For 16 crystals of space group Cmcm, we calculated the formation energy and minimum direct gap with r2SCAN, using VASP. The results are collected in the table below.

| crystal | formation energy (eV/atom) | minimum direct gap (eV) |
|---|---|---|
| BiPS4 | -0.2968 | 1.707 |
| CsInSe | -0.5922 | 0.529 |
| CsCu2Cl3 | -1.1627 | 2.311 |
| ThCuAgS3 | -1.1790 | 2.099 |
| CsSnI3 | -1.1957 | 2.051 |
| CsPbI3 | -1.3411 | 2.804 |
| CaTeO4 | -1.8413 | 3.218 |
| Li2CrO4 | -2.0855 | 2.543 |
| YSc2N3 | -2.0868 | 0.508 |
| SrBiIO2 | -2.0870 | 3.742 |
| CsBaI3 | -2.1044 | 4.324 |
| CsNaCl2 | -2.1474 | 5.490 |
| BaSO4 | -2.4552 | 6.462 |
| Al2SiO5 | -3.1510 | 6.589 |
| MgTi2O5 | -3.3239 | 3.303 |
| CaTi2O5 | -3.3291 | 3.363 |

Crystals with a higher formation energy tend to have a smaller minimum direct gap, although the trend is not strict. Compared with YSc2N3, CsCu2Cl3 has a higher formation energy (-1.1627 eV/atom versus -2.0868 eV/atom) but a minimum direct gap that is larger (2.311 eV versus 0.508 eV), contrary to the general tendency. CsBaI3 and MgTi2O5 also depart from the trend. Although CsBaI3 has the higher formation energy of the two, -2.1044 eV/atom compared with -3.3239 eV/atom, its minimum direct gap is larger, 4.324 eV against 3.303 eV.